### A table of mean nearest-neighbour distance and band gap for crystals that contain arsenic

In this example we computed the mean nearest-neighbour distance and band gap of 7 crystals that contain arsenic. Every calculation used PBE and was run in Quantum ESPRESSO 7.5.

| crystal | mean nearest-neighbour distance (Å) | band gap (eV) |
|---|---|---|
| Ga3AsP2 (Cc) | 2.398 | 1.09 |
| SiAs2O7 (P6_3/m) | 1.726 | 2.86 |
| Ga3InAs3P (Pmm2) | 2.462 | 0.18 |
| Al2GaInAsP3 (Pmm2) | 2.415 | 1.45 |
| Ga2In3As5 (I-4m2) | 2.593 | 0.00 |
| CuAsSe2 (R3m) | 2.423 | 0.32 |
| Ga2BiAs (P-4m2) | 2.599 | 0.00 |

Next we compared the mean nearest-neighbour distance with the band gap. Crystals with a larger mean nearest-neighbour distance mostly had a smaller band gap, though not in every case. The trend breaks for Al2GaInAsP3 and Ga3AsP2. Although the mean nearest-neighbour distance of Al2GaInAsP3 is larger (2.415 Å, compared with 2.398 Å for Ga3AsP2), the band gap of Al2GaInAsP3 is larger (1.45 eV, compared with 1.09 eV).